For 12 crystals that contain titanium, the table gives the minimum direct gaps. These are calculated values, obtained with HSE06 in VASP 6.6.1. The geometries used here come from an earlier relaxation with PBE, not with the method that produced the tabulated values. The mean atomic mass column is derived from the formula and is not a computed property.

```
crystal       structure  mean atomic mass (u)  minimum direct gap (eV)
TiC         zinc blende                 29.94                     1.14
BaTiH2Se2          Pmm2                 57.53                     1.19
K2TiHgTe4         I-42m                104.63                     2.21
Zr2TiSiO8          Cmmm                 32.20                     3.25
Ti2Sn3O10      P4_2/mnm                 40.79                     3.38
CaTi2PbO6        P4/mmm                 43.90                     3.40
TiSnPb2O6          I4/m                 67.70                     3.64
ZrTi2Pb3O9           Pm                 63.50                     3.66
SrTiAl2O6          Imm2                 28.54                     3.70
ZrTiO4            P-4m2                 33.85                     3.88
ZrHfTi2O8          Cmm2                 41.12                     3.91
HfTiPb2O6           R3m                 73.68                     4.30
```

At 4.30 eV, HfTiPb2O6 tops the table in minimum direct gap, while TiC sits at the bottom with 1.14 eV. Knowing the mean atomic mass of a crystal here tells you little about its minimum direct gap, because the two do not track each other in any clear way.